# Crystals of space group P4/mmm that contain nickel compared by elastic constant C11, volume per atom and longitudinal speed of sound

For 9 crystals of space group P4/mmm that contain nickel, the elastic constant C11, volume per atom and longitudinal speed of sound below were computed with MACE-MPA-0 using MACE 0.3.16. Calculations of this kind leave open whether all these crystals can be made. Some are known only on paper.

| crystal | C11 (GPa) | volume per atom (Å³) | longitudinal speed of sound (km/s) |
|---|---|---|---|
| NiWSi2 | 321 | 12.752 | 5.85 |
| FeCoNi5Pd | 296 | 11.704 | 6.10 |
| FeNiPdPt | 288 | 13.780 | 5.03 |
| CoNi6Cu | 277 | 11.067 | 6.02 |
| CoNi6Sn | 273 | 11.912 | 5.73 |
| Al4CoNi2Pt | 246 | 12.548 | 5.87 |
| AlInNi2 | 234 | 13.905 | 5.19 |
| Ni3IrSi8 | 226 | 13.989 | 6.27 |
| Ti2ZnNi | 149 | 14.564 | 5.19 |

- Crystals with a larger volume per atom mostly have a lower elastic constant C11.
- The trend fails for NiWSi2 against CoNi6Cu. With the larger volume per atom (12.752 Å³ against 11.067 Å³), NiWSi2 has the higher elastic constant C11 (321 GPa against 277 GPa).
- Ti2ZnNi has the largest volume per atom in the table, 14.564 Å³, and CoNi6Cu the smallest, 11.067 Å³.
- Mean volume per atom: 11.808 Å³ for the 4 crystals that contain cobalt, 13.798 Å³ for the rest.